For 15 crystals of space group I2_12_12_1, the lattice parameter a, Young's modulus and formation energy were calculated with PBEsol using VASP. The results are given in the table below.

| crystal | a (Å) | Young's modulus (GPa) | formation energy (eV/atom) |
|---|---|---|---|
| MgSiAsP | 5.7884 | 77.02 | -0.346 |
| MgSiSbAs | 6.0753 | 58.71 | -0.126 |
| CuBSeS | 4.9816 | 146.72 | -0.269 |
| CdSiAsP | 5.7203 | 92.65 | -0.142 |
| Na2MgSeS | 6.3151 | 29.63 | -1.077 |
| CdAsP | 4.5566 | 61.30 | -0.050 |
| BeGeAsP | 5.2624 | 142.69 | -0.209 |
| CdSiSbAs | 6.0318 | 69.22 | 0.022 |
| AlGaSbAs | 5.9105 | 87.53 | -0.226 |
| MgGeAsP | 5.8141 | 72.00 | -0.259 |
| ZnSiSbAs | 5.7906 | 91.75 | -0.023 |
| MgGeSbAs | 6.1004 | 53.81 | -0.112 |
| AlGaBiAs | 6.0107 | 75.37 | -0.118 |
| ZnSiSbP | 5.6297 | 99.67 | -0.056 |
| InAgTeSe | 6.2183 | 38.51 | -0.285 |

With 146.72 GPa, CuBSeS showed the highest Young's modulus of all entries. At the other end, the Young's modulus of Na2MgSeS was 29.63 GPa. When the crystals were compared pairwise, the one with the higher Young's modulus usually had the smaller lattice parameter a. An exception was ZnSiSbAs, whose Young's modulus of 91.75 GPa exceeded the 61.30 GPa of CdAsP, while its lattice parameter a of 5.7906 Å was larger than the 4.5566 Å of CdAsP. A mean Young's modulus of 58.23 GPa was found for the 5 crystals that contain magnesium, against 90.54 GPa for the others.